# Density and minimum direct gap of crystals of three elements

Calculated with PBE+D3(BJ) in VASP: density and minimum direct gap of 16 crystals of three elements. Mean atomic mass is a property of the formula, not a result of these runs.

```
crystal	mean atomic mass (u)	density (g/cm³)	minimum direct gap (eV)
LiBS2 (R3m)	20	2.3	1.3
Si2GeO6 (C222)	25	2.8	4.6
Al2SeS2 (P-3m1)	39	3.0	0.5
CaMg2N2 (P-3m1)	23	3.0	2.2
VAsO5 (Pmn2_1)	29	3.7	1.8
Si3Sb2O9 (P6_3/m)	34	4.1	4.3
La2Si3O9 (P6_3/m)	36	4.1	4.6
Ge3Se2S4 (P-1)	56	4.6	0.5
MgSn2O3 (Cmc2_1)	52	5.1	1.7
In8Se7S (P3m1)	94	5.4	0.3
ZnSnO3 (C2/m)	46	5.7	1.5
Sb2Te2S (R3m)	106	6.2	0.4
YSb3Te6 (R3m)	122	6.4	0.3
BiSbSe3 (Cm)	114	6.9	0.3
Mo4Te5S3 (Pm)	93	7.1	0.9
LuIO (P4/nmm)	106	8.0	3.5
```

LuIO has the highest density in the table, 8.0 g/cm³. LiBS2 has the lowest, 2.3 g/cm³. Crystals with a higher mean atomic mass mostly have a higher density as well. The tendency does not always hold. For Sb2Te2S, the mean atomic mass is higher than for Mo4Te5S3 (106 u against 93 u), and still its density is lower (6.2 g/cm³ against 7.1 g/cm³). Despite heavier atoms, Sb2Te2S is the less dense one. Its volume per atom is 28.4 Å³, compared with 21.6 Å³ in Mo4Te5S3, and since density is mean atomic mass divided by volume per atom, that settles it. Split the table into the 3 crystals that contain tellurium and the rest. The mean density is 6.6 g/cm³ in the first group and 4.5 g/cm³ in the second.